# Crystals of space group Pmmm: effective electron mass, Young's modulus and mean nearest-neighbour distance

Here we look at 6 crystals of space group Pmmm. For each one, the effective electron mass, Young's modulus and mean nearest-neighbour distance were calculated with PBEsol, using the unnamed code.

| crystal | electron mass (mₑ) | Young's modulus (GPa) | mean nearest-neighbour distance (Å) |
|---|---|---|---|
| Cs2Pb2I3Br3 | 0.15 | 20.9 | 3.24 |
| Ca3GeSe4 | 0.16 | 85.0 | 2.88 |
| NaAgCl2 | 0.35 | 30.6 | 2.74 |
| Ti2GeSnO8 | 0.52 | 276.3 | 1.95 |
| BaSrZrTiO6 | 0.59 | 242.1 | 2.16 |
| BaSrHfTiO6 | 0.61 | 263.2 | 2.15 |

Broadly speaking, where the Young's modulus is higher, the mean nearest-neighbour distance is smaller. Compare Ca3GeSe4 with NaAgCl2. Although Ca3GeSe4 has the higher Young's modulus of the two (85.0 GPa and 30.6 GPa), its mean nearest-neighbour distance of 2.88 Å is larger than the 2.74 Å of NaAgCl2. The highest Young's modulus in this table is that of Ti2GeSnO8, 276.3 GPa, while the lowest is that of Cs2Pb2I3Br3, 20.9 GPa.

Bear in mind that these calculations cannot show whether every one of these crystals can be made. Some of them exist only on paper.